For 17 films with (010) faces, the electron affinity and band gap were obtained from LDA calculations carried out with CP2K 2026.2, and the results are collected in the following table. The atomic positions and cell shapes had been optimized beforehand with PBEsol.

```
crystal	crystal structure	film	electron affinity (eV)	band gap (eV)
ZrTiO4(010)	Pc	9.9 Å	4.42	3.5
LaYSc2O6(010)	Cm	5.2 Å	1.82	2.8
Zn4SeS3(010)	Cm	9.6 Å	3.71	2.3
ZrO2(010)	P2_1/c	10.4 Å	1.77	2.1
Ga3AlN4(010)	Cm	6.3 Å	4.17	2.1
Cd3HgTe4(010)	Cm	11.5 Å	4.15	1.2
Sb4Te3Se3(010)	C2/m	4.1 Å	3.76	1.0
Ga4SbAsP2(010)	Cm	8.0 Å	4.22	0.9
Al5InAs3P3(010)	Cm	17.9 Å	4.47	0.9
V2O5(010)	Pmmn	17.3 Å	6.01	0.9
Ga4InSb2As3(010)	Cm	8.4 Å	4.05	0.8
GaAlAs2(010)	Cm	10.1 Å	4.45	0.7
Cd2SnO4(010)	Pbam	10.0 Å	5.71	0.6
Ga5InAs6(010)	Cm	18.2 Å	4.34	0.6
Ag2Te(010)	P2_1/c	6.6 Å	4.53	0.5
AlGaInAs3(010)	Imm2	6.2 Å	4.88	0.2
Ga2In2BiP3(010)	Cm	6.1 Å	4.83	0.2
```

A larger band gap is usually accompanied by a smaller electron affinity in this table. Not every pair follows the trend. ZrTiO4(010), whose band gap is larger than that of Sb4Te3Se3(010) (3.5 eV versus 1.0 eV), has an electron affinity of 4.42 eV, which is larger than the 3.76 eV found for Sb4Te3Se3(010). For the 5 crystals that contain oxygen, the band gap averages 2.0 eV. The other crystals have a mean value of 0.9 eV.